### Point defects in crystals that contain titanium: calculated change in volume per atom, distance to the site's neighbours and density of states near the Fermi level

The table below contains 12 point defects in crystals that contain titanium, together with their change in volume per atom, distance to the site's neighbours and density of states near the Fermi level as calculated in the unnamed plane-wave code with PBEsol.

| crystal | crystal structure | defect | change in volume (%) | mean distance to neighbours (Å) | DOS within 0.4 eV of the Fermi level (states/eV per atom) |
|---|---|---|---|---|---|
| HfTiGa4 | I-4m2 | In-doped, cell of 24 atoms | 1.8 | 2.8749 | 0.369 |
| Ti2Cu | I4/mmm | 11.1% Ni | −0.5 | 2.7335 | 0.734 |
| Ti4NbRu5 | P4/m | Ta-doped, cell of 30 atoms | 0.6 | 2.6687 | 0.503 |
| ZrHfTi2Si4 | P-1 | Ge-doped, cell of 32 atoms | 0.4 | 2.6673 | 0.360 |
| ZrHf4Ti2IrSi8 | Pm | Al-doped, cell of 32 atoms | 0.6 | 2.6661 | 0.423 |
| TiSe | NiAs type | Hf-doped, cell of 36 atoms | 0.8 | 2.6252 | 0.596 |
| TiCo | CsCl type | Rh-doped, cell of 32 atoms | 1.0 | 2.6016 | 1.129 |
| Hf2TiNbC4 | C2/m | B-doped, cell of 32 atoms | 0.6 | 2.2846 | 0.235 |
| Zr2HfTi2NbN6 | Amm2 | V-doped, cell of 24 atoms | −2.6 | 2.1433 | 0.437 |
| Ti2InN | P6_3/mmc | B-doped, cell of 32 atoms | 1.7 | 2.1374 | 0.505 |
| Ti3SiC2 | P6_3/mmc | N-doped, cell of 48 atoms | −0.4 | 2.1075 | 0.307 |
| HfTi4N5 | R-3m | 6.67% C | 0.4 | 2.1071 | 0.381 |

Within this table, the distance to the site's neighbours and the density of states near the Fermi level appear to be unrelated. Although the distance to the site's neighbours of Hf-doped TiSe (2.6252 Å) is close to that of Rh-doped TiCo (2.6016 Å), their density of states near the Fermi level differs clearly: 0.596 states/eV per atom against 1.129 states/eV per atom.